### Density of states near the Fermi level and maximum atomic spin moment across cobalt vacancies

The table lists the density of states near the Fermi level and maximum atomic spin moment of 9 cobalt vacancies, calculated with r2SCAN in the unnamed plane-wave code. A relaxation with PBEsol provides the crystal structures used here.

```json
[
  {"crystal": "Fe4Co3Pd", "crystal structure": "Im-3m", "defect": "Co vacancy, cell of 31 atoms", "DOS within 0.4 eV of the Fermi level (states/eV per atom)": 0.62, "max. spin moment of an atom (μB)": 3.152},
  {"crystal": "LiCo2", "crystal structure": "P6_3/mmc", "defect": "Co vacancy (site 1 of 2), cell of 35 atoms", "DOS within 0.4 eV of the Fermi level (states/eV per atom)": 0.62, "max. spin moment of an atom (μB)": 2.050},
  {"crystal": "Co5Pd", "crystal structure": "Cm", "defect": "Co vacancy (site 4 of 5), cell of 35 atoms", "DOS within 0.4 eV of the Fermi level (states/eV per atom)": 0.84, "max. spin moment of an atom (μB)": 2.001},
  {"crystal": "Fe2Co3Cu3", "crystal structure": "P4mm", "defect": "Co vacancy (next to 4 Co, 4 Cu and 4 Fe), cell of 31 atoms", "DOS within 0.4 eV of the Fermi level (states/eV per atom)": 0.60, "max. spin moment of an atom (μB)": 2.977},
  {"crystal": "Co3Ir", "crystal structure": "P-6m2", "defect": "Co vacancy (next to 9 Co and 3 Ir), cell of 35 atoms", "DOS within 0.4 eV of the Fermi level (states/eV per atom)": 0.90, "max. spin moment of an atom (μB)": 2.025},
  {"crystal": "Fe6Co3Ni2Pd", "crystal structure": "Cmmm", "defect": "Co vacancy (next to 8 Fe, 3 Ni and 1 Pd), cell of 23 atoms", "DOS within 0.4 eV of the Fermi level (states/eV per atom)": 0.76, "max. spin moment of an atom (μB)": 2.993},
  {"crystal": "AlCo2", "crystal structure": "P-3m1", "defect": "Co vacancy (next to 8 Co), cell of 35 atoms", "DOS within 0.4 eV of the Fermi level (states/eV per atom)": 0.62, "max. spin moment of an atom (μB)": 2.209},
  {"crystal": "Al4CoNiPt2", "crystal structure": "Amm2", "defect": "Co vacancy, +1.5% biaxial strain in the (001) plane, cell of 31 atoms", "DOS within 0.4 eV of the Fermi level (states/eV per atom)": 0.34, "max. spin moment of an atom (μB)": 1.387},
  {"crystal": "MnGaCo2", "crystal structure": "Heusler", "defect": "Co vacancy, cell of 31 atoms", "DOS within 0.4 eV of the Fermi level (states/eV per atom)": 0.73, "max. spin moment of an atom (μB)": 3.147}
]
```

Across these crystals, the density of states near the Fermi level does not follow the maximum atomic spin moment in any clear way. The maximum atomic spin moment barely separates the Co vacancy in LiCo2 (2.050 μB) from the Co vacancy in Co3Ir (2.025 μB), while the density of states near the Fermi level does: 0.62 states/eV per atom against 0.90 states/eV per atom.